Crystals that contain zinc: band gap and effective electron mass

For 9 crystals that contain zinc, the table gives the band gap and effective electron mass as calculated with RPBE using SIESTA. Structural relaxation preceded these calculations and used PBEsol. No calculation is needed for the mean atomic mass, which the formula fixes.

| crystal | structure | band gap (eV) | mean atomic mass (u) | electron mass (mₑ) |
|---|---|---|---|---|
| MgZn3CdSe5 | R3m | 1.395 | 73 | 0.13 |
| ZnS | P3m1 | 2.732 | 49 | 0.19 |
| Ta2Zn2O7 | Fd-3m | 2.109 | 55 | 0.32 |
| Zn2SiSnO6 | R3 | 2.570 | 37 | 0.27 |
| Sc2ZnGeO6 | P-6m2 | 0.369 | 32 | 0.49 |
| Mg4ZnO5 | Immm | 3.522 | 24 | 0.34 |
| MgZn3Si2Sn2O12 | R3 | 2.814 | 35 | 0.29 |
| Sc2ZnSiO6 | P-6m2 | 0.817 | 28 | 0.59 |
| Sc2ZnSnO6 | P-6m2 | 0.549 | 37 | 0.53 |

In most cases, a crystal with a larger effective electron mass has a lower mean atomic mass. One exception is Ta2Zn2O7. It has a larger effective electron mass than Zn2SiSnO6, 0.32 mₑ against 0.27 mₑ, but a higher mean atomic mass, 55 u against 37 u. A further exception: Sc2ZnSnO6 has a larger effective electron mass than Mg4ZnO5 (0.53 mₑ against 0.34 mₑ), while the mean atomic mass of Sc2ZnSnO6 (37 u) is higher than that of Mg4ZnO5 (24 u).

Calculations with RPBE usually give band gaps smaller than the measured ones. Calculations of this kind do not show whether all of these crystals can be made, and some exist only on paper.